# Calculated distance to the site's neighbours and change in volume per atom of point defects in crystals that contain nitrogen

In what follows, 7 point defects in crystals that contain nitrogen are compared by their distance to the site's neighbours and change in volume per atom, all calculated with CHGNet 0.3.0 in the chgnet package.

```
crystal,crystal structure,defect,mean distance to neighbours (Å),change in volume (%)
WN,WC type,12.5% La,2.419,6.770
InN,wurtzite,"S-doped, cell of 36 atoms",2.578,2.652
YN,rock salt,6.25% Sr,2.589,1.426
GaN,zinc blende,3.7% Cr,1.928,0.214
Sc3InN4,P4/mmm,"Ge-doped, cell of 32 atoms",2.133,-1.234
Sc5In2N7,R-3m,20% Ti,2.167,-2.430
Si3N4,I-43d,"B-doped, cell of 28 atoms",1.618,-3.049
```

Broadly, the change in volume per atom and the distance to the site's neighbours move in the same direction: the larger the one, the larger the other, with some exceptions. One exception is WN with 12.5% La: its change in volume per atom is larger than that of YN with 6.25% Sr (6.770 % against 1.426 %), yet its distance to the site's neighbours, 2.419 Å, is smaller than that of YN with 6.25% Sr, 2.589 Å. Between B-doped Si3N4 and YN with 6.25% Sr lies the full spread in distance to the site's neighbours, from 1.618 Å to 2.589 Å.